Computed effective electron mass, density and mean nearest-neighbour distance across crystals that contain indium

This table covers 7 crystals that contain indium. It shows effective electron mass, density and mean nearest-neighbour distance. Each value is a PBE+D4 result from VASP.

| crystal | electron mass (mₑ) | density (g/cm³) | mean nearest-neighbour distance (Å) |
|---|---|---|---|
| InAlSb2 (P-4m2) | 0.041 | 5.03 | 2.7138 |
| AlInAs2 (P-4m2) | 0.057 | 4.76 | 2.5107 |
| AlGaIn2S6 (P-6m2) | 0.097 | 4.16 | 2.4311 |
| In2SeS (P-6m2) | 0.098 | 5.12 | 2.5971 |
| AlIn2N3 (Cmc2_1) | 0.114 | 6.04 | 1.9806 |
| AlGaIn2O6 (P-6m2) | 0.231 | 6.16 | 1.9703 |
| NaInO2 (R-3m) | 0.273 | 5.58 | 2.2803 |

Density and effective electron mass tend to move together. Where the density is higher, the effective electron mass is mostly larger. Not every crystal fits. InAlSb2 has a higher density than AlGaIn2S6 (5.03 g/cm³ against 4.16 g/cm³), but a smaller effective electron mass (0.041 mₑ against 0.097 mₑ). The highest density belongs to AlGaIn2O6 (6.16 g/cm³). The lowest density belongs to AlGaIn2S6 (4.16 g/cm³).